For 15 point defects in crystals that contain oxygen, we collect here the gap between filled and empty levels and outward shift of the neighbours as calculated with PBEsol using VASP.

```
crystal	crystal structure	defect	gap between filled and empty levels (eV)	mean outward shift of neighbours (Å)
RbKSn2O3	R-3m	Rb vacancy, +1% biaxial strain in the (0001) plane, cell of 27 atoms	0.00	0.1
HfTiSO	P3m1	Ti-on-Hf antisite, cell of 36 atoms	0.00	0.0
Ca3SiO	Imma	Ca vacancy (11-fold site), cell of 29 atoms	0.00	0.1
HfTi3O8	P2/m	Ti vacancy (site 1 of 2), cell of 23 atoms	0.00	0.3
MgZnCdO3	Imm2	Cd vacancy, cell of 29 atoms	0.00	0.1
ScInO3	P6_3/mmc	Sc vacancy, cell of 29 atoms	0.00	0.0
ZnSnO3	R32	Zn vacancy, cell of 39 atoms	0.00	0.1
LaYSc2O6	R3	Sc vacancy (site 1 of 2), cell of 29 atoms	0.34	0.2
K2Sn2O3	I2_13	O vacancy, cell of 27 atoms	0.52	-0.3
Ta2O5	C2/m	O vacancy (site 1 of 3), cell of 27 atoms	0.74	-0.2
AlGaIn2O6	Cm	Ga-on-In antisite (4-fold site), cell of 30 atoms	1.51	-0.1
AlGa3GeO8	Cm	O vacancy (site 5 of 8), cell of 25 atoms	1.68	-0.2
Si2SnO6	C2	O vacancy (site 3 of 3), cell of 35 atoms	3.22	-0.1
SiO2	C222_1	O vacancy (site 3 of 3), cell of 35 atoms	5.42	-0.3
AlHO2	Pmn2_1	O vacancy (site 2 of 2), cell of 31 atoms	6.23	-1.2
```

Taken as a group, the 3 crystals that contain aluminium show a mean gap between filled and empty levels of 3.14 eV. For the remaining crystals the mean is 0.85 eV. In this set the gap between filled and empty levels and the outward shift of the neighbours pull in opposite directions: where the gap between filled and empty levels is larger, the outward shift of the neighbours is mostly smaller. Not every crystal follows this pattern. Compare the Sc vacancy in LaYSc2O6 and the Ti-on-Hf antisite in HfTiSO, whose gap between filled and empty levels values are 0.34 eV and 0.00 eV, respectively. Although the gap between filled and empty levels of the Sc vacancy in LaYSc2O6 is larger, its outward shift of the neighbours (0.2 Å) is larger than that of the Ti-on-Hf antisite in HfTiSO (0.0 Å).